The following table gathers calculated lattice parameter a and density for 8 crystals with the diamond structure. The calculations were performed in VASP at the revPBE level.

<table>
<tr><th>crystal</th><th>a (Å)</th><th>density (g/cm³)</th></tr>
<tr><td>Rh</td><td>5.55</td><td>8</td></tr>
<tr><td>Mo</td><td>5.72</td><td>7</td></tr>
<tr><td>La</td><td>6.73</td><td>6</td></tr>
<tr><td>Ir</td><td>5.59</td><td>15</td></tr>
<tr><td>In</td><td>6.82</td><td>5</td></tr>
<tr><td>Sn</td><td>6.71</td><td>5</td></tr>
<tr><td>Hg</td><td>7.04</td><td>8</td></tr>
<tr><td>Be</td><td>4.93</td><td>1</td></tr>
</table>

No evident connection between the density and the lattice parameter a emerges from these values.